### Selected magnesium vacancies and their calculated maximum shift of a host atom and outward shift of the neighbours

The table below lists the maximum shift of a host atom and outward shift of the neighbours of 9 magnesium vacancies. All values were calculated with PBEsol in the unnamed code.

```
crystal   crystal structure                                                                                 defect  max. shift of a host atom (Å)  mean outward shift of neighbours (Å)
Mg4Pd3                  R-3                                   Mg vacancy (next to 2 Mg and 6 Pd), cell of 27 atoms                          2.447                                -0.307
LaMg7                P4/mmm      Mg vacancy (site 3 of 4), +2% biaxial strain in the (001) plane, cell of 63 atoms                          0.261                                -0.261
MgSc              CsCl type                                                           Mg vacancy, cell of 31 atoms                          0.080                                -0.078
MgAl2Cu                Cmcm                                                           Mg vacancy, cell of 31 atoms                          0.064                                -0.025
K2Mg3Ga3                R3m                              Mg vacancy (next to 4 Ga, 4 K and 6 Mg), cell of 31 atoms                          0.508                                 0.013
Mg7ZnS8                Cmmm                                             Mg vacancy (site 2 of 4), cell of 31 atoms                          0.085                                 0.071
KMgF3      cubic perovskite                                                           Mg vacancy, cell of 39 atoms                          0.122                                 0.087
KMgP                 P4/nmm                                                           Mg vacancy, cell of 23 atoms                          0.115                                 0.088
Mg2AsI                 P3m1  Mg vacancy (4-fold site), −0.75% biaxial strain in the (0001) plane, cell of 35 atoms                          0.229                                 0.229
```

Among the crystals in the table, the Mg vacancy in Mg4Pd3 has the largest maximum shift of a host atom, at 2.447 Å, and the Mg vacancy in MgAl2Cu has the smallest maximum shift of a host atom, at 0.064 Å. The outward shift of the neighbours does not follow the maximum shift of a host atom in any recognizable way across the crystals listed.